### Crystals that contain oxygen compared by density, band gap and volume per atom

For 13 crystals that contain oxygen, we calculated the density, band gap and volume per atom with optB86b-vdW in VASP 6.6.1, and the results are listed in the table. One column is not a result of the calculations at all: the mean atomic mass is given by the formula.

```
crystal,structure,density (g/cm³),band gap (eV),mean atomic mass (u),volume per atom (Å³)
TiCdSeO2,P4/mmm,5.72,0.0,54.2,15.757
Cd2SO,P3m1,5.47,0.0,68.2,20.728
CdO,rock salt,8.03,0.0,64.2,13.284
TiCdSO2,P4/mmm,5.07,0.0,44.9,14.706
TiCdTeO2,P4/mmm,6.04,0.0,64.0,17.584
HfTi3O8,Cmmm,6.45,1.2,37.5,9.651
TiO2,P4_2/mnm,4.20,1.8,26.6,10.516
SrCaO4,I422,4.20,2.6,31.9,12.634
ZrHfO4,R-3m,8.50,3.5,55.6,10.867
SiGeN2O,Cc,3.70,3.5,28.9,13.003
Si3GeO8,P2/m,4.73,3.8,23.7,8.326
HfO2,P4_2/nmc,10.60,4.6,70.2,10.988
MgO,rock salt,3.56,4.8,20.2,9.402
```

The volume per atom runs from 8.326 Å³ for Si3GeO8 up to 20.728 Å³ for Cd2SO. Here volume per atom and band gap tend to go in opposite directions: where the volume per atom is larger, the band gap is mostly smaller. The tendency does not hold everywhere. Take SiGeN2O and HfTi3O8: SiGeN2O has the larger volume per atom, 13.003 Å³ against 9.651 Å³, but its band gap of 3.5 eV is larger than the 1.2 eV of HfTi3O8. The series TiCdSO2 14.706 Å³, TiCdSeO2 15.757 Å³, TiCdTeO2 17.584 Å³ swaps one element for its heavier neighbour in the same group, and the volume per atom rises throughout. Among the crystals that contain cadmium, of which there are 5, the volume per atom averages 16.412 Å³. The rest of the table averages 10.673 Å³.